Iron vacancies: maximum shift of a host atom, maximum atomic spin moment and defect formation energy

This table collects 10 iron vacancies together with their maximum shift of a host atom, maximum atomic spin moment and defect formation energy. The values come from calculations with PBEsol, run in the unnamed plane-wave code.

| crystal | crystal structure | defect | max. shift of a host atom (Å) | max. spin moment of an atom (μB) | defect formation energy (eV) |
|---|---|---|---|---|---|
| FeNiPt2 | P4/mmm | Fe vacancy, cell of 31 atoms | 0.030 | 3.188 | 1.4 |
| Fe2Co3Cu3 | P4mm | Fe vacancy (next to 4 Co and 8 Cu), cell of 31 atoms | 0.045 | 2.659 | 1.5 |
| Fe | bcc | Fe vacancy, cell of 31 atoms | 0.061 | 2.257 | 2.5 |
| AlFe3 | Cu3Au type | Fe vacancy, cell of 31 atoms | 0.065 | 2.352 | 1.9 |
| NaFe4Sb12 | Im-3 | Fe vacancy, cell of 33 atoms | 0.072 | 0.727 | 1.2 |
| Fe12PdPt3 | I4/mmm | Fe vacancy (next to 8 Fe and 4 Pt), cell of 31 atoms | 0.100 | 2.750 | 1.6 |
| Al3Fe2 | I4/mmm | Fe vacancy, cell of 24 atoms | 0.130 | 0.000 | 1.2 |
| Fe3Ag | Cu3Au type | Fe vacancy, cell of 31 atoms | 0.173 | 2.670 | 1.3 |
| Fe3Sn | Fm-3m | Fe vacancy (next to 4 Fe and 4 Sn), cell of 31 atoms | 0.210 | 2.580 | 0.2 |
| GaFe6Bi | P-6m2 | Fe vacancy (site 2 of 2), cell of 23 atoms | 0.295 | 2.374 | 0.6 |

The maximum shift of a host atom and the defect formation energy tend to move in opposite directions: where the maximum shift of a host atom is larger, the defect formation energy is mostly lower. The Fe vacancy in AlFe3 and the Fe vacancy in FeNiPt2 go against this. With 0.065 Å, the Fe vacancy in AlFe3 has the larger maximum shift of a host atom (for the Fe vacancy in FeNiPt2 it is 0.030 Å), but the defect formation energy of the Fe vacancy in AlFe3, 1.9 eV, is higher than that of the Fe vacancy in FeNiPt2, 1.4 eV.